**The effective hole mass, band gap and effective electron mass of crystals that contain bromine**

The following table gathers calculated effective hole mass, band gap and effective electron mass for 10 crystals that contain bromine. The calculations were performed in SIESTA 5.4.2 at the PBE+D3(BJ) level. With PBE+D3(BJ), calculated band gaps tend to fall below the measured values.

| crystal | structure | hole mass (mₑ) | band gap (eV) | electron mass (mₑ) |
|---|---|---|---|---|
| Li5BrCl4 | I4/mmm | 1.0 | 6.1 | 0.38 |
| Cs3BrCl2 | P-6m2 | 4.0 | 4.6 | 0.39 |
| RbK5Br6 | C2/m | 1.3 | 4.5 | 0.37 |
| Na3LiBr4 | Pm-3m | 0.9 | 4.5 | 0.33 |
| RbBr | rock salt | 1.4 | 4.4 | 0.37 |
| RbPbI2Br | Pmmm | 0.4 | 2.0 | 0.24 |
| Na2CuBr3 | P-3m1 | 2.2 | 1.8 | 0.28 |
| CuAgIBr | R3m | 0.6 | 1.0 | 0.19 |
| Cs2AgBiI4Br2 | I4/mmm | 0.4 | 0.9 | 0.23 |
| KSr2AsBr2 | P-6m2 | 1.0 | 0.8 | 0.24 |

At 0.39 mₑ, the effective electron mass of Cs3BrCl2 is the largest in the table, whereas that of CuAgIBr, at 0.19 mₑ, is the smallest. Taken as a whole, the table shows the band gap increasing with the effective electron mass, albeit not in every case. Compare KSr2AsBr2 with CuAgIBr. With 0.24 mₑ against 0.19 mₑ, KSr2AsBr2 has a larger effective electron mass, yet its band gap of 0.8 eV is smaller than the 1.0 eV of CuAgIBr. The 3 crystals that contain iodine have a mean effective electron mass of 0.22 mₑ, the remainder one of 0.34 mₑ.